## Crystals of four elements: computed shear modulus, effective electron mass and elastic constant C13

This entry collects shear modulus, effective electron mass and elastic constant C13 of 6 crystals of four elements, each obtained with PBE in VASP 6.6.1.

```
crystal,structure,shear modulus (GPa),electron mass (mₑ),C13 (GPa)
MgZnCdSe3,P3m1,17.9,0.11,31
MgCd3SeS3,P3m1,16.7,0.14,36
MgZn2Cd2S5,R3m,21.8,0.16,39
Sr2ZrSnO6,P4/mmm,87.8,0.32,76
ScAlInN3,P-3m1,123.8,0.40,86
LaTi2TaO8,I-4m2,52.6,1.09,111
```

LaTi2TaO8 has the largest effective electron mass in the table (1.09 mₑ), and MgZnCdSe3 has the smallest effective electron mass (0.11 mₑ). Ranking the table by elastic constant C13 gives the same sequence as ranking it by effective electron mass, with no exception.